## Shear modulus, volume per atom, Poisson's ratio and bulk modulus of crystals of space group I4mm

The table lists shear modulus, volume per atom, Poisson's ratio and bulk modulus for 6 crystals of space group I4mm, calculated with HSE06 in the unnamed plane-wave code.

```
crystal	shear modulus (GPa)	volume per atom (Å³)	Poisson's ratio	bulk modulus (GPa)
BaAuSi2Ge	51.5	21.282	0.2144	72.97
SrPdGe3	27.7	20.633	0.3421	78.40
BaSr3Sb2O	26.4	31.996	0.2233	38.84
BaCa3Sb2O	26.0	28.544	0.2240	38.47
WSiGe	191.2	14.143	0.1621	219.16
BaSr2CaSb2O	23.9	31.259	0.2285	36.13
```

The volume per atom ranges from 14.143 Å³ for WSiGe up to 31.996 Å³ for BaSr3Sb2O. There is a tendency for the bulk modulus to be lower in crystals whose volume per atom is larger. Compare BaSr3Sb2O with BaCa3Sb2O. With 31.996 Å³, BaSr3Sb2O has a larger volume per atom than BaCa3Sb2O (28.544 Å³), and still its bulk modulus of 38.84 GPa is higher than that of BaCa3Sb2O, which is 38.47 GPa. Of the crystals in the table, 3 contain germanium. Their mean volume per atom is 18.686 Å³, and that of the others is 30.600 Å³.